## Crystals that contain tin and their calculated mean nearest-neighbour distance, density and formation energy

The table lists the mean nearest-neighbour distance, density and formation energy of 13 crystals that contain tin. All values were calculated with PET-OMat-S in UPET.

```
crystal,structure,mean nearest-neighbour distance (Å),density (g/cm³),formation energy (eV/atom)
CoAuSn2,P-3m1,2.6407,10.3,-0.14
Cu2AuPdSn2,P4/nmm,2.6898,10.3,-0.18
YRu3Sn2,P6/mmm,2.7764,8.9,-0.11
Cu2SnBi,Pmmn,2.6496,8.8,0.16
MnGaNiSn,F-43m,2.7594,7.8,0.13
SnPbTeSe,P4/mmm,3.1652,6.9,-0.39
GaSn,I-4m2,2.8898,6.6,0.04
V4Co4Si3Sn,P-43m,2.3616,6.3,-0.40
GeSn4Te5,R-3m,3.1488,6.2,-0.25
LiHgSnSb2,P-4m2,2.9567,6.0,-0.08
GeSn,R3m,2.6492,5.2,0.09
Ge3Sn,P-3m1,2.5420,5.2,0.04
CdSnSbP,R3m,2.6205,5.1,-0.04
```

No clear link between the density and the formation energy appears in this table. Among these crystals, the formation energy is highest for Cu2SnBi (0.16 eV/atom). It is lowest for V4Co4Si3Sn (-0.40 eV/atom).